### Crystals that contain arsenic compared by minimum direct gaps

We calculated the minimum direct gaps of 17 crystals that contain arsenic with r2SCAN, using GPAW, and collected the results in the table below. Before these calculations, all structures were relaxed with PBE. Unlike the other columns, the mean atomic mass is simply worked out from the formula.

| crystal | minimum direct gap (eV) | mean atomic mass (u) |
|---|---|---|
| Cd2AsI (P3m1) | 0.147 | 106.7 |
| In2AsP (P3m1) | 0.319 | 83.9 |
| In2AsP (P-4m2) | 0.317 | 83.9 |
| BaZnAsF (P4/nmm) | 0.592 | 74.2 |
| K2PdAs2 (Cmcm) | 0.933 | 66.9 |
| Ga2InAsP2 (Imm2) | 0.938 | 65.2 |
| Al2GaAs3 (Imm2) | 1.724 | 58.1 |
| GaBAs2 (R3m) | 0.406 | 57.6 |
| Al4Sb2AsP (Pm) | 1.081 | 57.2 |
| Al4Ga3As6P (Cm) | 1.709 | 57.0 |
| AlGa2AsP2 (Imm2) | 1.926 | 50.5 |
| Al7As6P (Imm2) | 1.802 | 47.8 |
| Al3Ga2As2P3 (Imm2) | 1.963 | 46.3 |
| Al4SbAsP2 (P-42m) | 0.912 | 45.8 |
| Al2GaAsP2 (Imm2) | 1.935 | 43.4 |
| Li2NbAsO6 (R3) | 3.320 | 27.8 |
| Li3As (P6_3/mmc) | 2.324 | 23.9 |

Crystals with a higher mean atomic mass tend to have a smaller minimum direct gap, though not in every case. For Al2GaAs3 against Al4SbAsP2 it works the other way: the higher mean atomic mass belongs to Al2GaAs3 (58.1 u against 45.8 u), but the minimum direct gap of Al2GaAs3 is larger (1.724 eV against 0.912 eV). We see this again when comparing K2PdAs2 with GaBAs2. The mean atomic mass is 66.9 u for K2PdAs2 and 57.6 u for GaBAs2, and the minimum direct gap is 0.933 eV and 0.406 eV respectively, so K2PdAs2 combines the higher mean atomic mass with the larger minimum direct gap of the two. Of all the crystals listed, Li2NbAsO6 has the largest minimum direct gap at 3.320 eV, while Cd2AsI has the smallest at 0.147 eV.